Each row of the table is one of 9 crystals of space group Pmmm that contain sulfur. The lattice parameter a, formation energy and density are given for each. The calculations used LDA and were run in SIESTA 5.4.2.

| crystal | a (Å) | formation energy (eV/atom) | density (g/cm³) |
|---|---|---|---|
| RbHf2AlSO5 | 4.57 | −2.90 | 6.2 |
| Sc2ZrAs2S2 | 5.12 | −1.52 | 4.6 |
| CaCuSO | 3.55 | −1.44 | 4.1 |
| Ti2NbVS8 | 3.26 | −1.27 | 3.7 |
| Mg2Cd2TeS3 | 3.83 | −0.93 | 5.1 |
| LiSbS2 | 3.41 | −0.61 | 3.7 |
| Pb8Se7S | 4.28 | −0.61 | 8.4 |
| Cd2Sn2TeS3 | 4.00 | −0.51 | 6.2 |
| Cd2Ge2TeS3 | 3.89 | −0.40 | 5.9 |

A rough rule holds in this set. A larger lattice parameter a tends to come with a higher density. Treat it as a tendency only. The trend does not hold for every pair. Compare Sc2ZrAs2S2 with Cd2Sn2TeS3. The lattice parameter a of Sc2ZrAs2S2 is 5.12 Å, that of Cd2Sn2TeS3 is 4.00 Å. But the density of Sc2ZrAs2S2 is lower, at 4.6 g/cm³ against 6.2 g/cm³.

Keep in mind that not every crystal here has been made. Some exist only on paper, and the calculations cannot tell which.